### Formation energy and density for crystals of space group Amm2

11 crystals of space group Amm2, formation energy and density. All values calculated with PBEsol in VASP 6.6.1.

\begin{tabular}{lrr}
\hline
crystal & formation energy (eV/atom) & density (g/cm³) \\
\hline
Ba2ScNbO6 & -3.19 & 6.024 \\
HfTiPb2O6 & -2.53 & 9.247 \\
Li2NbVO6 & -2.42 & 3.240 \\
ZrTi3S6O2 & -1.68 & 3.686 \\
TaVBi2O10 & -1.52 & 5.615 \\
Ta3W2N5 & -0.94 & 15.630 \\
ScInN2 & -0.92 & 6.539 \\
KHf2InSe6 & -0.86 & 5.834 \\
V6BC3 & -0.56 & 6.430 \\
In2Ni2CuAg & 0.00 & 8.452 \\
Mg14GaMo & 0.09 & 2.539 \\
\hline
\end{tabular}

Sorting by formation energy gives no clear pattern in density. Density ranges from 2.539 g/cm³ for Mg14GaMo to 15.630 g/cm³ for Ta3W2N5.